Bulk modulus, minimum optical phonon frequency, shear modulus and density of crystals that contain nitrogen

The bulk modulus, minimum optical phonon frequency, shear modulus and density shown for these 10 crystals that contain nitrogen come from PET-OMAD-S calculations run in UPET 0.3.1.

| crystal | bulk modulus (GPa) | min. optical phonon at Γ (cm⁻¹) | shear modulus (GPa) | density (g/cm³) |
|---|---|---|---|---|
| Nb2WCN2 (P3m1) | 319 | 144.44 | 202.8 | 10.7 |
| Hf4CN3 (C2/c) | 256 | 123.55 | 164.7 | 13.8 |
| ZrTi2CN2 (I4/mmm) | 246 | 199.17 | 158.4 | 6.0 |
| ZrTi5N6 (C2/m) | 249 | 160.55 | 147.2 | 5.9 |
| ZrTiNbN3 (Imm2) | 262 | 131.94 | 133.3 | 7.2 |
| ScAlIn2N4 (Cmmm) | 199 | 90.17 | 108.2 | 6.6 |
| Mg2SiGeN4 (P2_1) | 162 | 179.11 | 91.5 | 3.8 |
| ScAl2InN4 (P4mm) | 205 | 14.03 | 58.1 | 5.5 |
| YGa2N3 (I-4m2) | 148 | 120.00 | 32.0 | 5.6 |
| Y2AlInN4 (P3m1) | 124 | 51.73 | 30.0 | 5.1 |

Crystals with a higher density tend to have a higher bulk modulus, though not in every case. ScAlIn2N4 has a higher density than ZrTi5N6 (6.6 g/cm³ against 5.9 g/cm³). Its bulk modulus, at 199 GPa, is nevertheless lower than the 249 GPa of ZrTi5N6. Crystals that contain carbon, 3 in number, average 10.2 g/cm³ in density. The remaining ones average 5.7 g/cm³. The highest density is found for Hf4CN3 and the lowest for Mg2SiGeN4, with 13.8 g/cm³ and 3.8 g/cm³.